Calculations were carried out with the unnamed plane-wave code at the r2SCAN+rVV10 level for 12 point defects in crystals that contain hafnium. The distance to the site's neighbours and change in volume per atom obtained are listed below.

\begin{tabular}{lrrrr}
\hline
crystal & crystal structure & defect & mean distance to neighbours (Å) & change in volume (\%) \\
\hline
Ba2HfPbO6 & P4/mmm & F-doped, cell of 40 atoms & 2.262 & 1.941 \\
HfSiO4 & I4\_1/amd & V-doped, cell of 48 atoms & 1.754 & 1.279 \\
Hf2Ti5N7 & C2/m & 14.3\% C & 2.142 & 0.935 \\
HfTiPb2O6 & I4mm & 12.5\% Bi & 2.599 & 0.530 \\
HfTi2N3 & P2/m & O-doped, cell of 24 atoms & 2.233 & 0.191 \\
HfPt3 & P6\_3/mmc & Nb-doped, cell of 32 atoms & 2.807 & -0.262 \\
Hf3Te2 & I4/mmm & 6.67\% Ti & 3.057 & -0.783 \\
Hf2PtS6 & P-3m1 & As-doped, cell of 36 atoms & 2.640 & -1.101 \\
ZrHf3S8 & P-3m1 & Ta-doped, cell of 36 atoms & 2.487 & -1.254 \\
Hf3WSe8 & Pmm2 & P-doped, cell of 24 atoms & 2.523 & -1.534 \\
HfO2 & P4\_2/nmc & 25\% W & 2.019 & -2.400 \\
ZrHfH4 & Imma & Ti-doped, cell of 24 atoms & 1.973 & -2.671 \\
\hline
\end{tabular}

The distance to the site's neighbours and the change in volume per atom appear to be unrelated within this set. Among the crystals listed, the distance to the site's neighbours is largest for Hf3Te2 with 6.67% Ti, at 3.057 Å, and smallest for V-doped HfSiO4, at 1.754 Å.